The substitution energy, distance to the site's neighbours and maximum atomic spin moment of 7 silicon-doped crystals were obtained from r2SCAN calculations run in VASP 6.6.1, and the results are tabulated here.

```
crystal	crystal structure	defect	substitution energy (eV)	mean distance to neighbours (Å)	max. spin moment of an atom (μB)
InN	wurtzite	Si-doped, cell of 36 atoms	3.444	2.474	0.17
Ga2In3N5	R3m	Si-doped, cell of 30 atoms	3.845	2.452	0.20
KPTeH2O3	Cm	Si-doped, cell of 32 atoms	-0.919	1.644	0.19
La2O3	P-3m1	Si-doped, cell of 30 atoms	8.844	2.969	0.48
GaFe	CsCl type	Si-doped, cell of 32 atoms	-0.318	2.379	2.40
TaAlO4	Cmmm	Si-doped, cell of 24 atoms	1.909	1.809	0.35
Na3P	P6_3/mmc	Si-doped, cell of 24 atoms	2.642	3.119	0.18
```

Of the crystals in the table, Si-doped Na3P had the largest distance to the site's neighbours, at 3.119 Å, and Si-doped KPTeH2O3 the smallest, at 1.644 Å. In most cases, a higher substitution energy went with a larger distance to the site's neighbours. Si-doped Ga2In3N5 and Si-doped Na3P went against this. With a substitution energy of 3.845 eV, Si-doped Ga2In3N5 exceeded Si-doped Na3P, at 2.642 eV, yet the distance to the site's neighbours of Si-doped Ga2In3N5 was 2.452 Å and thus smaller than the 3.119 Å of Si-doped Na3P. Averaged over the 3 crystals that contain oxygen, the distance to the site's neighbours was 2.141 Å. For the rest it was 2.606 Å.

The defects carried no charge. Their energies referred to exchange of atoms with the pure elements.